Here we have 13 crystals that contain nickel, and for each of them the density and mean nearest-neighbour distance as calculated with MACE-MPA-0. The calculations were run in MACE.

| crystal | structure | density (g/cm³) | mean nearest-neighbour distance (Å) |
|---|---|---|---|
| Ni2PdPtSi4 | Pm | 8.081 | 2.36 |
| AlNiAu | I-4m2 | 9.188 | 2.57 |
| Co4Ni8PdPt | P2/m | 10.133 | 2.48 |
| Ti3Ni3Si2Ge | P-62m | 6.119 | 2.43 |
| Ni2RuGe | Heusler | 9.604 | 2.54 |
| Ni4Si3Ge | Amm2 | 6.801 | 2.36 |
| Al8CoNi4Pt | P2/m | 6.136 | 2.43 |
| CeNi2Ge2 | I4/mmm | 8.029 | 2.54 |
| In4Ni3Sn | P4mm | 8.334 | 2.79 |
| Al5Ni4Cu | P-6m2 | 5.700 | 2.48 |
| NiSb | P6_3/mmc | 6.967 | 2.53 |
| Ni2Pt2SiGe3 | Pm | 10.454 | 2.40 |
| MnFeNi6 | P4/mmm | 8.511 | 2.50 |

Ni2RuGe and NiSb have nearly the same mean nearest-neighbour distance, 2.54 Å and 2.53 Å, yet their densities differ clearly: 9.604 g/cm³ against 6.967 g/cm³. Between the mean nearest-neighbour distance and the density there is no clear relation in this table.